We calculated the formation energy, band gap on the k-point mesh and net spin moment per atom for 15 crystals of space group C2/m, using PBE+U in VASP 6.6.1, and collected the results in the table that follows. Gaps under 0.1 eV are given as zero. Unlike the other columns, the mean atomic mass follows from the formula alone.

<table>
<tr><th>crystal</th><th>formation energy (eV/atom)</th><th>gap on the k-point mesh (eV)</th><th>mean atomic mass (u)</th><th>net moment per atom (μB)</th></tr>
<tr><td>Sr2MgMn2F10</td><td>-3.58</td><td>3.75</td><td>33.3</td><td>0.000</td></tr>
<tr><td>MgCoMo2O8</td><td>-2.16</td><td>2.90</td><td>33.6</td><td>0.250</td></tr>
<tr><td>SrCr3O6</td><td>-2.43</td><td>0.00</td><td>34.0</td><td>0.800</td></tr>
<tr><td>LiTi2VF11</td><td>-3.51</td><td>0.42</td><td>24.2</td><td>0.200</td></tr>
<tr><td>Ti2Mn4O9F2</td><td>-2.49</td><td>0.00</td><td>29.3</td><td>0.941</td></tr>
<tr><td>V2CrCoO8</td><td>-2.08</td><td>0.64</td><td>28.4</td><td>0.083</td></tr>
<tr><td>Ti2Cr2Bi2O11</td><td>-2.40</td><td>0.00</td><td>46.7</td><td>0.235</td></tr>
<tr><td>LaV4Ag3O12</td><td>-2.08</td><td>0.00</td><td>42.9</td><td>0.008</td></tr>
<tr><td>Rb2Ca2FeO4</td><td>-2.16</td><td>1.29</td><td>41.2</td><td>0.444</td></tr>
<tr><td>EuGdP6</td><td>-0.66</td><td>0.00</td><td>61.9</td><td>1.764</td></tr>
<tr><td>RbLiFeO2</td><td>-1.67</td><td>2.14</td><td>36.1</td><td>0.000</td></tr>
<tr><td>Gd3Fe2Pt5Sb4</td><td>-0.69</td><td>0.00</td><td>146.1</td><td>1.924</td></tr>
<tr><td>Li3VCr3O8</td><td>-2.40</td><td>1.76</td><td>23.7</td><td>0.133</td></tr>
<tr><td>Sr2Mn6O13</td><td>-2.17</td><td>0.00</td><td>33.9</td><td>0.952</td></tr>
<tr><td>Ba2Mg2MnF10</td><td>-3.81</td><td>4.77</td><td>37.9</td><td>0.000</td></tr>
</table>

Looking across the table, a larger net spin moment per atom tends to come with a smaller band gap on the k-point mesh. Compare Rb2Ca2FeO4 with LaV4Ag3O12. The net spin moment per atom is larger for Rb2Ca2FeO4 (0.444 μB against 0.008 μB), but the band gap on the k-point mesh of Rb2Ca2FeO4 is larger (1.29 eV against 0.00 eV). Comparing MgCoMo2O8 with V2CrCoO8 gives another case that breaks the pattern, since MgCoMo2O8 has the larger net spin moment per atom, 0.250 μB compared with 0.083 μB, and yet its band gap on the k-point mesh of 2.90 eV is larger than the 0.64 eV of V2CrCoO8. Of the crystals here, 4 contain vanadium. Their mean net spin moment per atom is 0.106 μB, against 0.665 μB for the others.